# Band gap and bulk modulus of crystals of two elements

Here are 10 crystals of two elements. We calculated their band gap and bulk modulus with LDA, using the unnamed plane-wave code. Don't count the mean atomic mass as a result. It comes from the formula alone.

```
crystal             band gap (eV)  bulk modulus (GPa)  mean atomic mass (u)
AuCd (CsCl type)              0.0                 133                   155
TlBr (Cmcm)                   1.6                  27                   142
YSe (rock salt)               0.0                  93                    84
HgF2 (fluorite)               0.7                 119                    80
AlSb (zinc blende)            1.1                  56                    74
NiGe (Pnma)                   0.0                 165                    66
RuP2 (Pnnm)                   0.5                 213                    54
RuAl2 (Fddd)                  0.1                 188                    52
NaBr (rock salt)              4.1                  26                    51
BeCo (Pm-3m)                  0.0                 231                    34
```

Put the band gap next to the bulk modulus. Mostly, when one goes up, the other goes down. Here's an exception. The band gap of RuP2, 0.5 eV, is larger than the 0.0 eV of YSe. Even so, the bulk modulus of RuP2 is higher: 213 GPa, where YSe has 93 GPa. Measured band gaps are usually larger than those from LDA.